**Computed Debye temperature and density of states near the Fermi level of crystals that contain nickel**

The table below lists the Debye temperature and density of states near the Fermi level of 6 crystals that contain nickel, all calculated with optB88-vdW in SIESTA.

| crystal | structure | elastic Debye temperature (K) | DOS within 0.2 eV of the Fermi level (states/eV per atom) |
|---|---|---|---|
| NiSi | Pmmn | 437.7 | 0.3 |
| AlNi | CsCl type | 503.6 | 0.4 |
| NiSn | CsCl type | 149.1 | 0.6 |
| ZnNi2Re | Pmmm | 348.5 | 0.8 |
| TiZnNi2 | Pmmm | 397.5 | 0.8 |
| V6NiCu | Pm-3 | 506.9 | 1.5 |

The Debye temperatures range from 149.1 K for NiSn to 506.9 K for V6NiCu. The Debye temperature and the density of states near the Fermi level appear to be unrelated for the crystals considered here. With Debye temperatures of 503.6 K and 506.9 K, AlNi and V6NiCu are nearly alike in this respect, but their densities of states near the Fermi level, 0.4 states/eV per atom and 1.5 states/eV per atom, are clearly apart.